Data on mean nearest-neighbour distance, Fermi velocity, lattice parameter c and density of states near the Fermi level for crystals of the CdI2 type

Using SIESTA 5.4.2 at the PBE level, we calculated the mean nearest-neighbour distance, Fermi velocity, lattice parameter c and density of states near the Fermi level of 13 crystals of the CdI2 type. The table summarizes the results.

| crystal | mean nearest-neighbour distance (Å) | mean Fermi velocity (×10⁵ m/s) | c (Å) | DOS within 0.2 eV of the Fermi level (states/eV per atom) |
|---|---|---|---|---|
| ZnAl2 | 2.7708 | 13.23 | 6.74 | 0.3 |
| PtRu2 | 2.6385 | 4.96 | 6.73 | 1.1 |
| Al2Si | 2.7520 | 13.22 | 6.71 | 0.4 |
| IrRu2 | 2.6752 | 5.75 | 6.64 | 1.0 |
| RhRu2 | 2.6591 | 5.17 | 6.63 | 1.1 |
| CoCu2 | 2.5146 | 4.03 | 6.33 | 0.8 |
| PtBi2 | 2.8204 | 8.43 | 5.72 | 0.6 |
| W2N | 2.1879 | 4.43 | 5.37 | 0.7 |
| Mo2N | 2.1539 | 4.28 | 5.16 | 0.8 |
| Ta2N | 2.1861 | 6.39 | 4.90 | 0.4 |
| Nb2N | 2.1776 | 6.02 | 4.85 | 0.4 |
| V2N | 2.0039 | 3.87 | 4.44 | 0.6 |
| TaRe2 | 2.7309 | 6.02 | 2.78 | 0.8 |

- PtBi2 has the largest mean nearest-neighbour distance in the table at 2.8204 Å, while V2N has the smallest at 2.0039 Å.
- Crystals with a larger mean nearest-neighbour distance tend to have a higher Fermi velocity as well.
- The trend does not hold for RhRu2 and Ta2N. Although the mean nearest-neighbour distance of RhRu2 is larger (2.6591 Å versus 2.1861 Å), its Fermi velocity, 5.17 ×10⁵ m/s, is lower than that of Ta2N, 6.39 ×10⁵ m/s.
- A further exception is PtRu2: its mean nearest-neighbour distance is larger than that of Nb2N (2.6385 Å against 2.1776 Å), yet its Fermi velocity is lower (4.96 ×10⁵ m/s against 6.02 ×10⁵ m/s).
- Al2Si and TaRe2 have nearly the same mean nearest-neighbour distance (2.7520 Å and 2.7309 Å) but clearly different Fermi velocities (13.22 ×10⁵ m/s and 6.02 ×10⁵ m/s).